### Elastic constant C12, elastic constant C11 and elastic constant C44 across crystals that contain sulfur

The table lists elastic constant C12, elastic constant C11 and elastic constant C44 for 11 crystals that contain sulfur. All values were calculated with vdW-DF-C09 in SIESTA.

| crystal | C12 (GPa) | C11 (GPa) | C44 (GPa) |
|---|---|---|---|
| SnS2 (CdI2 type) | 34.28 | 129.07 | 15.67 |
| NbSn3S8 (P-3m1) | 40.95 | 120.74 | 14.73 |
| PtSeS (P-3m1) | 66.57 | 199.22 | 43.48 |
| WS3 (ReO3 type) | 36.34 | 242.96 | 22.55 |
| HfS2 (CdI2 type) | 30.10 | 153.09 | 16.45 |
| VS2 (CdI2 type) | 32.90 | 194.92 | 25.18 |
| MoS2 (P6_3/mmc) | 59.07 | 236.79 | 25.82 |
| ReSnS4 (P-6m2) | 100.44 | 156.28 | 14.02 |
| ZrS2 (CdI2 type) | 29.25 | 143.23 | 16.68 |
| Zn2SeS (P3m1) | 59.22 | 103.92 | 24.20 |
| TiS2 (CdI2 type) | 31.16 | 151.74 | 21.12 |

In this table, elastic constant C12 and elastic constant C11 show no clear relation. The highest elastic constant C12 in the table belongs to ReSnS4. The lowest belongs to ZrS2.